Calculated band gap and minimum optical phonon frequency of crystals that contain aluminium

We collect here the band gap and minimum optical phonon frequency of 6 crystals that contain aluminium. Each value was computed with revPBE using VASP 6.6.1.

```
crystal  structure  band gap (eV)  min. optical phonon at Γ (cm⁻¹)
AlAg       WC type          0.000                              119
AlRh       WC type          0.000                              222
AlB2        P6/mmm          0.000                              282
Al2SbAs      P-4m2          0.716                               81
GaAl3N4      Pm-3m          1.674                              216
AlN       wurtzite          3.983                              237
```

The table shows no clear relation between the minimum optical phonon frequency and the band gap. Of the crystals listed, AlB2 has the highest minimum optical phonon frequency, at 282 cm⁻¹. The lowest minimum optical phonon frequency belongs to Al2SbAs, at 81 cm⁻¹.